Each row of the table is one of 15 point defects in crystals that contain arsenic, and the columns give the maximum shift of a host atom, outward shift of the neighbours and defect formation energy. These numbers were not measured but calculated, with PBEsol in Quantum ESPRESSO 7.5.

```
crystal,crystal structure,defect,max. shift of a host atom (Å),mean outward shift of neighbours (Å),defect formation energy (eV)
B5SbAs4,R3m,"As vacancy (site 2 of 4), cell of 29 atoms",0.18,0.15,5.8
Al4In2As5N,P3m1,"In-on-Al antisite (site 2 of 4), cell of 36 atoms",0.17,0.14,0.6
Al4Ga2As5P,Cm,"As-on-Al antisite (site 4 of 4), cell of 36 atoms",0.13,0.13,2.2
InAs,zinc blende,"In-on-As antisite, cell of 32 atoms",0.11,0.11,1.8
AlBAsN,Cm,"Al-on-As antisite, −1.5% biaxial strain in the (10-10) plane, cell of 36 atoms",0.12,0.08,2.5
Al3BAs2P2,P3m1,"Al-on-As antisite (next to 1 Al and 3 B), cell of 32 atoms",0.09,0.07,1.9
CsSr2AsCl2,P-6m2,"As vacancy, cell of 23 atoms",0.16,0.07,3.2
ScAs,rock salt,"As vacancy, cell of 31 atoms",0.06,0.06,3.1
Li4Zn4As3P,P-43m,"Li-on-Zn antisite, cell of 24 atoms",0.05,0.02,-0.2
Ba4As3,I-43d,"Ba vacancy, cell of 27 atoms",0.52,0.00,1.8
TiWAs2,Imm2,"As vacancy (next to 2 Ti and 4 W), +1% biaxial strain in the (010) plane, cell of 35 atoms",0.06,0.00,4.1
Li2Fe2AsP,Cmm2,"Fe-on-P antisite, +1% biaxial strain in the (110) plane, cell of 24 atoms",0.16,-0.01,4.1
GaIn2As3,I-4m2,"Ga-on-In antisite, cell of 30 atoms",0.15,-0.14,-0.2
BAsO4,I-4,"B-on-As antisite, cell of 30 atoms",0.34,-0.28,0.5
In5Sb2As3,R3m,"In vacancy (site 1 of 5), cell of 29 atoms",2.31,-0.65,2.0
```

The maximum shift of a host atom spans a range from 0.05 Å for the Li-on-Zn antisite in Li4Zn4As3P up to 2.31 Å for the In vacancy in In5Sb2As3. These are the smallest and largest values in the table. If we compare the outward shift of the neighbours with the maximum shift of a host atom, no clear pattern appears. Knowing one of them here does not tell us much about the other. Taking the mean maximum shift of a host atom over the 4 crystals that contain indium gives 0.69 Å. For the remaining crystals, the mean is 0.17 Å. The defect energies below assume that atoms are exchanged with the pure elements. The defects themselves are neutral.